Below are calculated maximum atomic spin moment and maximum gap near the Fermi level for 10 point defects in crystals that contain oxygen. Method: AM05, program: VASP 6.6.1. Before these calculations, the structures had been relaxed with HSE06.

```
crystal   crystal structure                      defect  max. spin moment of an atom (μB)  max. gap near the Fermi level (eV)
Al2O3                  R-3c  Ag-doped, cell of 70 atoms                             0.740                                4.16
MgO               rock salt                    6.25% Nb                             2.206                                4.02
BeO                P4_2/mnm   P-doped, cell of 32 atoms                             0.334                                3.75
CaAl2O4              P2_1/m  Sn-doped, cell of 28 atoms                             0.278                                3.07
LiNbO3                  R3c  In-doped, cell of 40 atoms                             0.419                                3.02
HfO2                 Pca2_1                     12.5% H                             0.191                                2.82
SrCa4O5                C2/m   P-doped, cell of 30 atoms                             0.312                                2.09
Y2O3                   C2/m  Sn-doped, cell of 30 atoms                             0.358                                1.77
LiO                P6_3/mmc  Zn-doped, cell of 72 atoms                             0.058                                1.54
In2Ge2O7               C2/m  Bi-doped, cell of 33 atoms                             0.195                                0.96
```

The largest maximum gap near the Fermi level belongs to Ag-doped Al2O3 (4.16 eV), the smallest to Bi-doped In2Ge2O7 (0.96 eV). On the whole, maximum atomic spin moment goes up with maximum gap near the Fermi level: where the maximum gap near the Fermi level is larger, the maximum atomic spin moment tends to be larger too. Compare Sn-doped CaAl2O4 and Sn-doped Y2O3: Sn-doped CaAl2O4 has a maximum gap near the Fermi level of 3.07 eV and Sn-doped Y2O3 one of 1.77 eV, so Sn-doped CaAl2O4 has the larger maximum gap near the Fermi level. Its maximum atomic spin moment is smaller, though: 0.278 μB for Sn-doped CaAl2O4, 0.358 μB for Sn-doped Y2O3.